# Crystals that contain lithium: volume per atom and elastic constant C11

For 10 crystals that contain lithium we tabulate the volume per atom and elastic constant C11. These are computed results, obtained with SevenNet-l3i5 using SevenNet 0.13.0.

| crystal | structure | volume per atom (Å³) | C11 (GPa) |
|---|---|---|---|
| Li2Nb2S3O3 | R3 | 15.2 | 24.2 |
| NaLiS2 | P6_3/mmc | 19.5 | 33.9 |
| CsLiWO4 | F-43m | 22.9 | 38.8 |
| CaLiAlAu | F-43m | 19.0 | 64.9 |
| LiTlCo2 | P6_3/mmc | 14.8 | 73.8 |
| Li4CuAgSb2 | R3m | 17.2 | 75.8 |
| Li2Zn2AgAu | P-6m2 | 16.2 | 97.6 |
| Li16Sb2N8O | R-3 | 10.0 | 168.9 |
| LiHf2BiO6 | R3 | 13.2 | 187.1 |
| LiOsO3 | R-3c | 10.1 | 291.8 |

There is a tendency, rather than a strict rule, for a higher elastic constant C11 to accompany a smaller volume per atom. The trend does not hold for CaLiAlAu and Li2Nb2S3O3. Although the elastic constant C11 of CaLiAlAu is higher (64.9 GPa against 24.2 GPa), its volume per atom of 19.0 Å³ is larger than the 15.2 Å³ of Li2Nb2S3O3. If we separate out the 5 crystals that contain oxygen, their mean elastic constant C11 comes to 142.2 GPa, compared with 69.2 GPa for the rest.